Calculated values of change in volume per atom and density of states near the Fermi level for point defects in crystals that contain gold

The table below lists the change in volume per atom and density of states near the Fermi level of 8 point defects in crystals that contain gold. I calculated all values with r2SCAN in VASP.

```
crystal   crystal structure                      defect  change in volume (%)  DOS within 0.4 eV of the Fermi level (states/eV per atom)
AuSb2                  Pa-3  As-doped, cell of 24 atoms                  -1.2                                                       0.39
SrAuSi3                I4mm  Zn-doped, cell of 25 atoms                  -0.3                                                       0.23
AgAu3            Cu3Au type  Mg-doped, cell of 32 atoms                  -0.1                                                       0.28
CuAu3            Cu3Au type  Li-doped, cell of 32 atoms                   0.1                                                       0.28
YAuSn                P6_3mc                      25% Cd                   1.3                                                       0.30
SrAu5                P6/mmm                      25% Cs                   1.8                                                       0.33
Ga2InAu2           P6_3/mmc                      25% Cd                   3.6                                                       0.34
ZnAu              CsCl type                      25% In                   5.3                                                       0.25
```

The change in volume per atom ranges from -1.2 % for As-doped AuSb2 to 5.3 % for ZnAu with 25% In. The density of states near the Fermi level and the change in volume per atom do not appear to be related in any clear way here.